# Table of band gap and electron affinity for sheets that contain oxygen

The table gives calculated values for 16 sheets that contain oxygen. It shows the band gap and electron affinity. We used PBE+D3(BJ) in CP2K for all of them.

| crystal | form | band gap (eV) | electron affinity (eV) |
|---|---|---|---|
| MgSn2O3 | 2 layers | 0.5 | 3.497 |
| LuBiS2O | 2 layers | 0.6 | 4.469 |
| Bi2S2O | 2 layers | 0.7 | 4.513 |
| Tl2O | parallel, Tl over O | 0.9 | 3.873 |
| Hg6Si2O7 | 2 layers | 1.7 | 4.184 |
| IO3 | single layer | 1.7 | 6.786 |
| SI2O6 | 2 layers | 1.9 | 5.414 |
| LiIO4 | single layer | 2.0 | 6.603 |
| SnO2 | single layer | 2.3 | 6.502 |
| As2O3 | single layer | 3.9 | 2.179 |
| LaIO | single layer | 3.9 | 2.810 |
| Li2TeO3 | single layer | 3.9 | 1.471 |
| NaBH4O4 | 2 layers | 5.0 | 0.735 |
| AlOF | 3 layers | 5.6 | 2.610 |
| LiPH2O2 | single layer | 5.8 | 0.542 |
| H3OF | single layer | 7.8 | 1.013 |

Crystals with a larger band gap mostly have a smaller electron affinity. This is a trend, not a strict rule. LiIO4 and MgSn2O3 go against this trend. The band gap of LiIO4 is larger (2.0 eV against 0.5 eV). But its electron affinity is larger (6.603 eV against 3.497 eV).